For 19 crystals of space group P-3m1, we calculated the Debye temperature, density and bulk modulus. The calculations used PET-OMAD-S and were carried out in UPET. The mean atomic mass needs no simulation. Each formula determines it.

```
crystal       elastic Debye temperature (K)  density (g/cm³)  bulk modulus (GPa)  mean atomic mass (u)
Mg3Bi2                               182.77             5.92                  39                 98.17
Y3ZnTl2                              192.08             8.30                  61                123.48
La3C2I                               197.31             6.46                  72                 94.61
Cd3Pd2                               203.06             9.52                 100                110.01
GePb2Se3                             203.07             7.71                  52                120.66
GaIn2S3                              238.63             5.25                  53                 65.92
Y3AgIr2                              239.24            10.35                 112                126.50
Y3Ag2Ir                              240.51             8.71                  92                112.45
Ti3Ta3Cu2Ru4                         265.09            11.48                 204                101.49
NiCuSb2                              277.89             8.48                  96                 91.44
La2SO2                               331.14             5.79                  94                 68.38
Hf2AlRu3                             376.36            12.37                 199                114.53
Ta2Nb4C3                             380.74            10.33                 202                 85.51
Li13Ge5                              403.66             2.86                  34                 25.19
Al3CoIr2                             421.68            11.37                 212                 87.39
Zr2MoN3                              474.90             8.00                 266                 53.40
HfMo2N3                              495.74            11.01                 318                 68.74
Ta2NbC3                              516.72            12.38                 296                 81.81
WMo2O9                               655.49             5.26                 221                 43.31
```

There is a clear tendency here. The Debye temperature is usually higher when the bulk modulus is higher. The tendency does not hold for Cd3Pd2 and Li13Ge5. Of the two, Cd3Pd2 has the higher bulk modulus, at 100 GPa compared with 34 GPa. But its Debye temperature of 203.06 K is lower than the 403.66 K of Li13Ge5.